For 10 crystals of two elements, I ran PBE calculations in VASP and collected the bulk modulus, elastic constant C11 and density in the table below.

```
crystal	bulk modulus (GPa)	C11 (GPa)	density (g/cm³)
AlH3 (R-3c)	28.68	73	1.46
GaH3 (Fd-3m)	32.39	64	2.39
Li3P (Fm-3m)	44.87	67	1.65
SiGe (P-3m1)	73.86	154	3.81
MnS (R-3m)	77.95	137	4.28
CoSb3 (Im-3)	85.02	182	7.45
RhSb3 (Im-3)	88.76	173	7.57
In2O3 (R-3c)	150.44	257	6.94
Be5Pt (F-43m)	167.61	394	7.47
Be2C (antifluorite)	201.45	569	2.46
```

There is a tendency for the elastic constant C11 to be higher where the bulk modulus is higher. Compare GaH3 with AlH3: at 32.39 GPa against 28.68 GPa, the bulk modulus of GaH3 is higher, while its elastic constant C11 of 64 GPa is lower than the 73 GPa of AlH3. The bulk modulus ranges from 28.68 GPa for AlH3 up to 201.45 GPa for Be2C.